# Surface energy and mean nearest-neighbour distance of films with (010) faces that contain tin: calculated values

The table below gives the surface energy and mean nearest-neighbour distance of 8 films with (010) faces that contain tin, calculated with PET-OMAD-S in UPET.

| crystal | crystal structure | film | surface energy (J/m²) | mean nearest-neighbour distance (Å) |
|---|---|---|---|---|
| ZrSn2(010) | Fddd | 7.3 Å | 1.19 | 2.935 |
| GeSnN2(010) | Ima2 | 3.8 Å | 1.14 | 1.868 |
| Ge2Sn3Pb(010) | Imm2 | 6.7 Å | 0.67 | 2.749 |
| Ca2ZnSn(010) | Amm2 | 4.4 Å | 0.65 | 2.856 |
| PbSnS2(010) | Amm2 | 6.1 Å | 0.56 | 2.546 |
| SnS(010) | Pnma | 6.0 Å | 0.54 | 2.512 |
| AuSn4(010) | Ccce | 11.8 Å | 0.41 | 2.831 |
| CuSn4(010) | Ccce | 6.0 Å | 0.31 | 2.720 |

The mean nearest-neighbour distance ranges from 1.868 Å for GeSnN2(010) to 2.935 Å for ZrSn2(010). I see no clear relation between the mean nearest-neighbour distance and the surface energy in this table.